### Crystals that contain oxygen: band gaps

This entry holds the band gaps of 7 crystals that contain oxygen, as calculated with PW91 in GPAW. All structures had first been relaxed using PBEsol. Unlike the other columns, the mean atomic mass is taken from the formula rather than calculated. Calculations of this kind do not show whether all of these crystals can be made. Some of them exist only on paper.

| crystal | structure | band gap (eV) | mean atomic mass (u) |
|---|---|---|---|
| TaRuO4 | Cmmm | 0.000 | 57.7 |
| ZrTiPb2O6 | P4/mmm | 1.661 | 64.9 |
| Al2Si2O7 | C2/c | 5.165 | 20.2 |
| GePbB2O6 | R-3 | 3.707 | 39.7 |
| ZrHf2NbO8 | Pmm2 | 0.000 | 55.8 |
| SiO2 | P4_12_12 | 6.042 | 20.0 |
| SiO2 | rutile | 5.154 | 20.0 |

The mean band gap is 5.454 eV for the 3 crystals that contain silicon and 1.342 eV for the rest. Broadly, a larger band gap comes with a lower mean atomic mass in this table, although the pattern is not strict. Compare ZrTiPb2O6 and ZrHf2NbO8: band gap 1.661 eV and 0.000 eV, mean atomic mass 64.9 u and 55.8 u. Here the crystal with the larger band gap has the higher mean atomic mass, against the trend.